Table of maximum zone-centre phonon frequency without LO shift and refractive index for crystals that contain aluminium

The 12 crystals that contain aluminium below are listed with their maximum zone-centre phonon frequency without LO shift and refractive index, computed by PBEsol in VASP.

```
crystal    structure  max. phonon at Γ, no LO shift (cm⁻¹)  long-wavelength refractive index
AlGa2P3        I-4m2                                444.12                              3.13
AlGaS5           I-4                                466.82                              2.96
ZnAlAsSe         R3m                                363.58                              2.91
ScAl2InN4       P2/m                                657.13                              2.76
Al2InN3         Immm                                665.72                              2.54
AlIn2B3N6       P31m                               1095.59                              2.53
YAl3N4          P3m1                                804.00                              2.40
Al3InN4           Pm                                769.81                              2.29
AlGaB2N4        Amm2                                939.76                              2.27
NbAl2SbO8         Cm                                934.01                              1.99
ScAl3O6           Cm                                791.30                              1.88
Al3GaO6           Cm                                800.18                              1.84
```

The maximum zone-centre phonon frequency without LO shift is highest for AlIn2B3N6 and lowest for ZnAlAsSe, at 1095.59 cm⁻¹ and 363.58 cm⁻¹ respectively. Crystals with a higher maximum zone-centre phonon frequency without LO shift tend to have a lower refractive index. The trend does not hold for AlIn2B3N6 relative to ScAl3O6: maximum zone-centre phonon frequency without LO shift 1095.59 cm⁻¹ against 791.30 cm⁻¹, refractive index 2.53 against 1.88. The crystal with the higher maximum zone-centre phonon frequency without LO shift thus has the higher refractive index. YAl3N4 and ScAl3O6 have almost the same maximum zone-centre phonon frequency without LO shift (804.00 cm⁻¹ and 791.30 cm⁻¹) but clearly different refractive index (2.40 and 1.88).